Minimum direct gap and formation energy computed for crystals of space group I4_1/amd

This table lists the minimum direct gap and formation energy of 11 crystals of space group I4_1/amd, calculated with PBE in VASP. The mean atomic mass is not a calculated result. It follows directly from the chemical formula.

```
crystal	mean atomic mass (u)	minimum direct gap (eV)	formation energy (eV/atom)
HfO2	70.2	4.68	-3.576
SrWO4	55.9	4.54	-2.658
MgZnF4	27.6	4.33	-2.772
ZnCdF4	42.3	2.92	-2.146
HfSnO4	60.2	2.46	-2.359
GaAlN2	31.2	2.02	-0.582
ZnCr2O4	33.3	1.35	-1.889
LaAgO2	69.7	1.31	-2.147
ScAlN2	25.0	1.05	-1.446
Cu2PbO2	73.3	1.03	-0.634
MgCu2O4	30.8	0.72	-1.081
```

HfO2 shows the largest minimum direct gap in the set, 4.68 eV, while MgCu2O4 shows the smallest, 0.72 eV. Crystals with a larger minimum direct gap tend to have a lower formation energy, although the relation is not strict. GaAlN2 and ScAlN2 run against the tendency: with a minimum direct gap of 2.02 eV against 1.05 eV, GaAlN2 has the larger minimum direct gap, whereas its formation energy, -0.582 eV/atom against -1.446 eV/atom, is higher.